# Calculated ionisation energy, electron affinity and band gap: sheets that contain molybdenum

The ionisation energy, electron affinity and band gap in the following table are calculated values. They were obtained with PBE+D3(BJ) in GPAW for 7 sheets that contain molybdenum.

```
crystal                             form  ionisation energy (eV)  electron affinity (eV)  band gap (eV)
Ta2Mo2O11                       2 layers                   8.641                     6.0          2.651
MoTeS                           4 layers                   5.118                     5.0          0.000
MoS2        turned 180°, S over a hollow                   5.433                     4.2          1.250
WMoSe4                          5 layers                   4.871                     4.0          0.874
MoSe2      turned 180°, Se over a hollow                   5.070                     3.9          1.165
MoTe2               parallel, Te over Te                   4.820                     3.8          1.031
WMo2Se6                     single layer                   5.215                     3.7          1.547
```

If you compare the band gap and the ionisation energy column, you will see that a larger band gap mostly goes with a higher ionisation energy. One exception is MoTe2, whose band gap of 1.031 eV is larger than the 0.000 eV of MoTeS, whilst its ionisation energy, 4.820 eV, is lower than 5.118 eV. With 2.651 eV, the band gap of Ta2Mo2O11 is the largest in this table. The band gap of MoTeS, 0.000 eV, is the smallest.